## Point defects in crystals that contain arsenic: maximum shift of a host atom, maximum gap near the Fermi level and outward shift of the neighbours

For a first look at point defects in crystals that contain arsenic, the table shows the maximum shift of a host atom, maximum gap near the Fermi level and outward shift of the neighbours of 7 of them, as calculated with PBE in GPAW.

| crystal | crystal structure | defect | max. shift of a host atom (Å) | max. gap near the Fermi level (eV) | mean outward shift of neighbours (Å) |
|---|---|---|---|---|---|
| RuOsAs4 | P2/m | As vacancy (next to 1 As, 2 Os and 1 Ru), cell of 23 atoms | 0.3 | 0.322 | 0.16 |
| Al3In3As5P | P3m1 | As-on-In antisite (site 3 of 3), cell of 36 atoms | 0.1 | 0.543 | 0.00 |
| AlGa2As3 | P3m1 | Al vacancy, cell of 23 atoms | 0.2 | 0.376 | -0.16 |
| Al5AsP4 | I-4 | As vacancy, cell of 39 atoms | 0.3 | 1.375 | -0.24 |
| GaAlAs2 | C2 | Ga vacancy (site 2 of 2), cell of 35 atoms | 0.3 | 0.867 | -0.24 |
| Al3Ga5As8 | P3m1 | Ga-on-Al antisite (site 3 of 3), cell of 48 atoms | 0.0 | 0.515 | 0.01 |
| Be2SiGeAs4 | I-4 | Ge-on-Be antisite (site 1 of 2), cell of 32 atoms | 0.2 | 0.310 | 0.23 |

Of all the crystals in the table, the As vacancy in Al5AsP4 has the largest maximum gap near the Fermi level, 1.375 eV, and the Ge-on-Be antisite in Be2SiGeAs4 has the smallest, 0.310 eV. Crystals with a larger outward shift of the neighbours mostly have a smaller maximum gap near the Fermi level. Here is one case that does not fit: the outward shift of the neighbours is 0.00 Å for the As-on-In antisite in Al3In3As5P and -0.16 Å for the Al vacancy in AlGa2As3, while the maximum gap near the Fermi level is 0.543 eV for the As-on-In antisite in Al3In3As5P and 0.376 eV for the Al vacancy in AlGa2As3, so the As-on-In antisite in Al3In3As5P has the larger maximum gap near the Fermi level of the two.